Crystals of three elements: band gap and net spin moment per atom

This table contains band gap and net spin moment per atom of 8 crystals of three elements. The values come from HSE06 calculations run in VASP. The crystal structures were relaxed with r2SCAN beforehand.

```
crystal           band gap (eV)  net moment per atom (μB)
ScNiO3 (R-3c)              0.00                      0.20
Hf4CrN5 (I4/m)             0.00                      0.33
CuRh2O4 (spinel)           0.00                      0.14
Sr2VO4 (I4/mmm)            0.00                      0.14
CsFeBr4 (P4/mmm)           1.73                      0.00
TiFeO3 (R-3)               1.90                      0.80
NbFeO4 (P2/c)              3.18                      0.83
MnSeO3 (Pnma)              4.19                      1.00
```

- MnSeO3 has the largest net spin moment per atom, at 1.00 μB. CsFeBr4 has the smallest, at 0.00 μB.
- Net spin moment per atom and band gap tend to move together here. Crystals with a larger net spin moment per atom mostly show a larger band gap.
- The tendency does not hold for ScNiO3 compared with CsFeBr4. With net spin moment per atom values of 0.20 μB and 0.00 μB, their band gaps are 0.00 eV and 1.73 eV, so the band gap of ScNiO3 is smaller.